Density of states near the Fermi level, distance to the site's neighbours and change in volume per atom for a set of point defects in crystals that contain silver

The values below are calculated, not measured. They give the density of states near the Fermi level, distance to the site's neighbours and change in volume per atom of 13 point defects in crystals that contain silver, from PBE runs in VASP.

| crystal | crystal structure | defect | DOS within 0.4 eV of the Fermi level (states/eV per atom) | mean distance to neighbours (Å) | change in volume (%) |
|---|---|---|---|---|---|
| CdAgSb | half-Heusler | Si-doped, cell of 24 atoms | 0.3 | 2.71 | −1.9 |
| Mg2CuAgAs2 | P-4m2 | P-doped, cell of 24 atoms | 0.1 | 2.72 | −1.0 |
| AgPt3 | Cu3Au type | Mn-doped, cell of 32 atoms | 0.9 | 2.78 | −0.6 |
| Ba2LaAg3O7 | Pmmm | 7.14% N | 0.3 | 2.00 | 0.1 |
| Mg4CdAg5 | P4/mmm | 6.25% In | 0.3 | 2.94 | 0.4 |
| Al3Ag | P4/mmm | 8.33% Si, −1% biaxial strain in the (001) plane | 0.4 | 2.87 | 0.7 |
| AgOsS3 | R3c | W-doped, cell of 30 atoms | 0.6 | 2.43 | 1.0 |
| Ag | hcp | 6.25% In | 0.3 | 2.97 | 1.2 |
| AgSnSe2 | R-3m | 25% Pb | 0.3 | 2.98 | 1.3 |
| Zn2Ag3 | R-3m | Hg-doped, cell of 35 atoms | 0.3 | 2.93 | 1.4 |
| ZnAg2 | I4/mmm | In-doped, cell of 27 atoms | 0.3 | 2.91 | 2.0 |
| Li2AgP | P6_3/mmc | 25% Cd | 0.2 | 2.94 | 6.6 |
| Al5Cu2Ag5 | P3m1 | 20% Pb | 0.4 | 3.40 | 9.9 |

Crystals with a larger change in volume per atom mostly have a larger distance to the site's neighbours as well. There are exceptions. Among the departures from this tendency is W-doped AgOsS3. Its change in volume per atom of 1.0 % exceeds the −0.6 % of Mn-doped AgPt3, whereas its distance to the site's neighbours (2.43 Å) is smaller than the 2.78 Å found for Mn-doped AgPt3. The distance to the site's neighbours ranges from 2.00 Å for Ba2LaAg3O7 with 7.14% N to 3.40 Å for Al5Cu2Ag5 with 20% Pb.